### Calculated band gaps of crystals with the rock-salt structure that contain oxygen

Listed here are 7 crystals with the rock-salt structure that contain oxygen with their band gaps. The values were calculated with LDA, using FLEUR. Structural relaxation had been carried out earlier with r2SCAN. Unlike the other columns, the mean atomic mass comes from the formula rather than from the calculations.

| crystal | band gap (eV) | mean atomic mass (u) |
|---|---|---|
| PbO | 0.0 | 111.60 |
| SrO | 3.2 | 51.81 |
| CaO | 3.5 | 28.04 |
| BaO | 1.9 | 76.66 |
| MgO | 4.8 | 20.15 |
| BeO | 8.3 | 12.51 |
| CdO | 0.0 | 64.20 |

The band gap decreases steadily along the series BeO 8.3 eV, MgO 4.8 eV, CaO 3.5 eV, SrO 3.2 eV, BaO 1.9 eV, in which one element is replaced by the next below it in its group. The band gap and the mean atomic mass broadly move in opposite directions: where the former is larger, the latter is usually lower. The tendency does not hold for BaO and CdO. With a band gap of 1.9 eV, BaO exceeds CdO (0.0 eV), while its mean atomic mass of 76.66 u is higher than the 64.20 u of CdO.